**Calculated volume per atom and density of crystals of space group Pmn2_1 that contain oxygen**

Listed below are the volume per atom and density of 12 crystals of space group Pmn2_1 that contain oxygen, as calculated with PET-OMat-S+D3(BJ) in UPET 0.3.1. The column for mean atomic mass comes straight from the formula of each crystal, not from the calculations.

```
crystal   volume per atom (Å³)  mean atomic mass (u)  density (g/cm³)
Li3PO4                    9.48                  14.5             2.54
Li3VO4                   10.47                  17.0             2.69
ZrTiO4                   19.11                  33.8             2.94
Ca2SeSO6                 14.19                  28.7             3.36
ScHO2                     9.47                  19.5             3.42
AlHO2                     7.11                  15.0             3.50
VAsO5                    13.25                  29.4             3.69
Li3TaO4                  11.10                  33.2             4.97
TiGeO4                   10.05                  30.7             5.08
GaHO2                     8.08                  25.7             5.28
InHO2                    10.22                  37.0             6.00
PbO                      19.04                 111.6             9.73
```

The largest volume per atom in the table belongs to ZrTiO4, at 19.11 Å³, and the smallest to AlHO2, at 7.11 Å³. On the whole, volume per atom follows mean atomic mass: where the mean atomic mass is higher, the volume per atom tends to be larger. For InHO2 and Ca2SeSO6 the tendency is reversed: mean atomic mass 37.0 u against 28.7 u, volume per atom 10.22 Å³ against 14.19 Å³, so InHO2 has the higher mean atomic mass but the smaller volume per atom.